**Computed density of states near the Fermi level and substitution energy for a set of point defects in crystals that contain bismuth**

The following table summarises calculated density of states near the Fermi level and substitution energy for 11 point defects in crystals that contain bismuth, obtained with PBEsol in VASP.

| crystal | crystal structure | defect | DOS within 0.4 eV of the Fermi level (states/eV per atom) | substitution energy (eV) |
|---|---|---|---|---|
| InCo3BiS2 | R-3m | Sn-doped, cell of 28 atoms | 0.556 | -0.81 |
| Nb3Bi | Pm-3n | Pb-doped, cell of 32 atoms | 0.792 | 0.33 |
| Bi2Se | P-3m1 | Te-doped, cell of 36 atoms | 0.534 | 0.33 |
| NdBi2BrO4 | P4/mmm | Ge-doped, cell of 32 atoms | 0.611 | 0.42 |
| RuBiO3 | R3c | Pb-doped, cell of 30 atoms | 0.628 | -0.03 |
| LiBi | P4/mmm | Pb-doped, cell of 32 atoms | 0.326 | 0.20 |
| FeBi2 | I4/mcm | Sn-doped, cell of 24 atoms | 0.918 | -0.40 |
| Tl2BiSb | P4/mmm | S-doped, cell of 32 atoms | 0.528 | 0.23 |
| Ni2BiAs | P-6m2 | Pb-doped, cell of 32 atoms | 0.597 | 0.07 |
| Al2Ni12BiSb | Fmm2 | Zn-doped, cell of 32 atoms | 0.831 | 1.12 |
| Co2CuBiO4 | C2/m | Mn-doped, cell of 32 atoms | 0.350 | -0.39 |

Of the crystals listed, Zn-doped Al2Ni12BiSb has the highest substitution energy (1.12 eV), while the lowest substitution energy belongs to Sn-doped InCo3BiS2 (-0.81 eV). Here the density of states near the Fermi level varies without any evident dependence on the substitution energy.

Here the defects carry no charge, and each energy refers to exchange of atoms with the pure elements.